What follows is a table of 8 crystals that contain nitrogen with their minimum direct gap, density and mean nearest-neighbour distance. None of the values is measured. All were calculated at the LAK level using VASP 6.6.1.

```
crystal            minimum direct gap (eV)  density (g/cm³)  mean nearest-neighbour distance (Å)
KTeCN (Pbcm)                           3.3              3.1                               1.8293
ScN (zinc blende)                      3.0              3.3                               2.1331
AlBN2 (R3m)                            5.1              3.3                               1.6494
In4P3N (P-43m)                         0.3              5.0                               2.3899
Ga3AlN4 (P3m1)                         3.0              5.3                               1.9375
MgGeN2 (R-3m)                          3.7              5.5                               2.0847
LaN (rock salt)                        0.5              6.6                               2.6759
TaNbN2 (Imm2)                          0.9             11.1                               2.2431
```

The largest minimum direct gap in the table belongs to AlBN2, at 5.1 eV, and the smallest to In4P3N, at 0.3 eV. The minimum direct gap and the mean nearest-neighbour distance tend to run against each other. Where the minimum direct gap is larger, the mean nearest-neighbour distance is mostly smaller. One exception is MgGeN2 compared with KTeCN. Although the minimum direct gap of MgGeN2 is larger, at 3.7 eV against 3.3 eV, its mean nearest-neighbour distance of 2.0847 Å is larger than the 1.8293 Å of KTeCN.